**Calculated elastic constant C11, minimum optical phonon frequency and density of states near the Fermi level of crystals that contain magnesium**

This table collects the calculated elastic constant C11, minimum optical phonon frequency and density of states near the Fermi level of 10 crystals that contain magnesium. All values come from PBEsol calculations carried out in VASP 6.6.1.

| crystal | structure | C11 (GPa) | min. optical phonon at Γ (cm⁻¹) | DOS within 0.2 eV of the Fermi level (states/eV per atom) |
|---|---|---|---|---|
| Y3Mg2Al | P-3m1 | 111 | 94 | 0.99 |
| MgZrGaRu | F-43m | 157 | 119 | 0.61 |
| MgNiP | half-Heusler | 179 | 218 | 0.52 |
| MgZnHgTe3 | P3m1 | 65 | 20 | 0.49 |
| LiMgPdSn | F-43m | 109 | 130 | 0.27 |
| MgHg2AsP | P3m1 | 84 | 33 | 0.25 |
| Mg2AlPd | F-43m | 97 | 118 | 0.25 |
| MgAlAg2 | Heusler | 112 | 94 | 0.21 |
| LiMgAgSn | F-43m | 65 | 115 | 0.19 |
| MgAlHC | P4/mmm | 286 | 193 | 0.11 |

On the whole, a higher elastic constant C11 goes with a higher minimum optical phonon frequency. MgAlAg2 is an exception: its elastic constant C11 is higher than that of Mg2AlPd (112 GPa against 97 GPa), yet its minimum optical phonon frequency is lower (94 cm⁻¹ against 118 cm⁻¹).